**Point defects in crystals that contain lithium: maximum gap near the Fermi level and change in volume per atom**

This table contains calculated values of the maximum gap near the Fermi level and change in volume per atom for 8 point defects in crystals that contain lithium. The calculations were made with PBE in GPAW.

| crystal | crystal structure | defect | max. gap near the Fermi level (eV) | change in volume (%) |
|---|---|---|---|---|
| LiI | wurtzite | Cl-doped, cell of 36 atoms | 4.341 | −2.40 |
| Li4BrCl3 | Cmmm | Se-doped, cell of 32 atoms | 4.416 | −0.27 |
| LiGaAsI | R3m | 14.3% Cd | 0.578 | 2.93 |
| Li3Sb | Fm-3m | 16.7% Pb | 0.290 | 15.79 |
| Na2LiAlH6 | Fm-3m | Ag-doped, cell of 40 atoms | 1.128 | 3.29 |
| LiH | rock salt | Na-doped, cell of 54 atoms | 3.075 | 2.86 |
| Li3BrCl2 | P3m1 | 12.5% Se | 3.804 | −0.04 |
| RbLi2H3 | P-3m1 | 25% Mg | 1.992 | 4.06 |

Crystals with a larger maximum gap near the Fermi level tend to have a smaller change in volume per atom. This does not hold for RbLi2H3 with 25% Mg and LiGaAsI with 14.3% Cd. The maximum gap near the Fermi level of RbLi2H3 with 25% Mg is larger, 1.992 eV against 0.578 eV, while its change in volume per atom is larger, 4.06 % against 2.93 %. Among the crystals listed, the change in volume per atom is largest for Li3Sb with 16.7% Pb at 15.79 % and smallest for Cl-doped LiI at −2.40 %.